The table below lists the elastic constant C12, volume per atom and transverse speed of sound of 6 crystals of space group F-43m that contain silver, all calculated with PBEsol in VASP.

```
crystal	C12 (GPa)	volume per atom (Å³)	transverse speed of sound (km/s)
TiCu4Ag	116.0	12.98	2.83
AlAgPtRu	189.8	14.58	2.14
TlAgGeF6	35.6	16.77	1.18
Li2AlAg	46.5	15.09	2.74
Na2AgSn	30.5	21.71	1.76
InCu4Ag	109.4	13.87	2.12
```

There is a tendency for a larger volume per atom to go with a lower transverse speed of sound. It is a tendency, not a strict rule. Compare Li2AlAg with InCu4Ag: the volume per atom is 15.09 Å³ for Li2AlAg and 13.87 Å³ for InCu4Ag, so Li2AlAg has the larger volume per atom. Even so, its transverse speed of sound of 2.74 km/s is higher than the 2.12 km/s of InCu4Ag. The transverse speed of sound is highest for TiCu4Ag (2.83 km/s) and lowest for TlAgGeF6 (1.18 km/s).